Table of Debye temperature, electronic permittivity, effective electron mass and Young's modulus for crystals that contain cadmium

For each of 8 crystals that contain cadmium, the table shows the Debye temperature, electronic permittivity, effective electron mass and Young's modulus. These figures were computed with PBEsol, using VASP.

```
crystal       structure  elastic Debye temperature (K)  electronic relative permittivity  electron mass (mₑ)  Young's modulus (GPa)
Mg3CdSeS3          Pmm2                          273.1                             4.774               0.216                   47.0
ZnCdC2O6            R-3                          466.0                             3.448               0.711                  117.7
Be3Cd3SeS5         P3m1                          313.1                             6.088               0.225                   72.3
ZnAlCdAgS4          I-4                          280.9                             6.172               0.176                   63.0
MgCdS2             P3m1                          258.7                             5.027               0.192                   47.2
Mg2ZnCdSe2S2       Cmm2                          255.8                             5.512               0.169                   51.1
Zn2CdS3           I-4m2                          296.6                             6.212               0.149                   71.6
KLiCdTe2          I-4m2                          144.3                             6.331               0.151                   21.9
```

- Crystals with a higher electronic permittivity tend to have a smaller effective electron mass.
- Not every crystal fits. Be3Cd3SeS5 has the higher electronic permittivity (6.088, against 5.027 for MgCdS2) but the larger effective electron mass (0.225 mₑ, against 0.192 mₑ).
- The effective electron mass is largest for ZnCdC2O6, at 0.711 mₑ, and smallest for Zn2CdS3, at 0.149 mₑ.